For 7 crystals of space group P-3m1 I ran optB86b-vdW calculations in VASP to get the density of states near the Fermi level and Fermi velocity. The values are in the table. Geometries: relaxed earlier with PBE, then kept fixed for these calculations.

| crystal | DOS within 0.2 eV of the Fermi level (states/eV per atom) | mean Fermi velocity (×10⁵ m/s) |
|---|---|---|
| NbBiTe2 | 0.947 | 3.312 |
| ZrRuN2 | 0.702 | 2.150 |
| CoNiAs2 | 0.690 | 4.382 |
| NbMnP2 | 0.593 | 3.029 |
| ScNbTe2 | 0.492 | 2.632 |
| ZrTiN2 | 0.433 | 3.576 |
| ScTaS2 | 0.311 | 3.181 |

- I get the lowest Fermi velocity for ZrRuN2 (2.150 ×10⁵ m/s) and the highest Fermi velocity for CoNiAs2 (4.382 ×10⁵ m/s).
- In these crystals the density of states near the Fermi level and the Fermi velocity look unrelated.
- ZrRuN2 and CoNiAs2 have nearly the same density of states near the Fermi level (0.702 states/eV per atom and 0.690 states/eV per atom), but clearly different Fermi velocities (2.150 ×10⁵ m/s and 4.382 ×10⁵ m/s).